# Transverse speed of sound, formation energy, longitudinal speed of sound and volume per atom across crystals that contain cobalt, computed values

The values in the table are computed ones: the transverse speed of sound, formation energy, longitudinal speed of sound and volume per atom of 9 crystals that contain cobalt, from PET-OMat-S runs in UPET 0.3.1.

\begin{tabular}{lrrrr}
\hline
crystal & transverse speed of sound (km/s) & formation energy (eV/atom) & longitudinal speed of sound (km/s) & volume per atom (Å³) \\
\hline
CoMoSi2 (P4/mmm) & 3.25 & -0.282 & 6.53 & 12.5 \\
Al6Co2Cu3Rh (Cmmm) & 3.07 & -0.474 & 5.99 & 12.7 \\
HfTaCo4Si4 (Cmmm) & 3.23 & -0.626 & 5.96 & 13.1 \\
CdCo6Cu2Si3 (Cmmm) & 3.22 & -0.215 & 5.91 & 11.6 \\
TaCoRhRu (Pmmm) & 3.08 & -0.323 & 5.58 & 13.9 \\
Fe14CoPd (Pm-3m) & 3.06 & 0.009 & 5.56 & 11.9 \\
Ti6Co2NiW3 (Cmmm) & 2.43 & -0.196 & 5.08 & 14.7 \\
Mn2Fe2Co10NiPd (I4/mmm) & 2.96 & 0.038 & 4.93 & 11.4 \\
Hf3ZnGa3Co2 (P-6) & 2.43 & -0.494 & 4.51 & 15.9 \\
\hline
\end{tabular}

Averaged over the 3 crystals that contain silicon, the transverse speed of sound is 3.23 km/s. For the remaining crystals the average is 2.84 km/s. The transverse speed of sound and the longitudinal speed of sound broadly move together here. Where the transverse speed of sound is higher, the longitudinal speed of sound is mostly higher too. An example that breaks the trend is CdCo6Cu2Si3, which has a higher transverse speed of sound than Al6Co2Cu3Rh (3.22 km/s and 3.07 km/s) but a longitudinal speed of sound that is lower (5.91 km/s and 5.99 km/s).